### Computed density and lattice parameter a for crystals with the rock-salt structure that contain fluorine

For 6 crystals with the rock-salt structure that contain fluorine we calculated the density and lattice parameter a with MACE-MPA-0, using MACE 0.3.16. The results are collected in the table below. The column for mean atomic mass requires no calculation, since it is fixed by the formula of each crystal.

```
crystal,density (g/cm³),a (Å),mean atomic mass (u)
LiF,2.5,4.100,13.0
NaF,2.6,4.741,21.0
KF,2.4,5.423,29.0
TlF,8.1,5.677,111.7
RbF,3.7,5.720,52.2
CsF,4.5,6.094,76.0
```

The highest density in the table is that of TlF (8.1 g/cm³), and the lowest is that of KF (2.4 g/cm³). A higher mean atomic mass is, on the whole, accompanied by a higher density. The comparison of KF with LiF runs counter to this trend. Although KF has the higher mean atomic mass of the two (29.0 u against 13.0 u), its density is lower (2.4 g/cm³ against 2.5 g/cm³). The volume per atom of KF, 19.94 Å³, exceeds that of LiF, 8.62 Å³, by enough to outweigh its heavier atoms, so KF is the less dense crystal.